### Crystals that contain barium, calculated densities of states near the Fermi level

For 9 crystals that contain barium, the densities of states near the Fermi level were calculated with PBEsol using CP2K. The results are given below. The calculations used structures previously relaxed with LDA. Unlike the other columns, the mean atomic mass follows directly from the formula.

| crystal | structure | DOS within 0.2 eV of the Fermi level (states/eV per atom) | mean atomic mass (u) |
|---|---|---|---|
| Ba2TiNbO6 | P4/mmm | 0.21 | 51.14 |
| Ba2GaSbS6 | Fm-3m | 0.45 | 65.85 |
| Ba2SbAsS6 | Fm-3m | 0.47 | 66.37 |
| BaVZnO4 | I4mm | 0.39 | 45.38 |
| Ba2ScSbS6 | Fm-3m | 0.28 | 63.37 |
| Ba2BiSbS6 | Fm-3m | 0.35 | 79.78 |
| BaMgVO4 | I4mm | 0.46 | 39.51 |
| BaCaVO4 | I4mm | 0.37 | 41.76 |
| BaVCdO4 | I4mm | 0.39 | 52.10 |

The density of states near the Fermi level ranges from 0.21 states/eV per atom for Ba2TiNbO6 to 0.47 states/eV per atom for Ba2SbAsS6. Sorting by the mean atomic mass does not bring the density of states near the Fermi level into any recognizable order. Ba2TiNbO6 and BaVCdO4 match closely in mean atomic mass (51.14 u, 52.10 u) but not in density of states near the Fermi level (0.21 states/eV per atom, 0.39 states/eV per atom).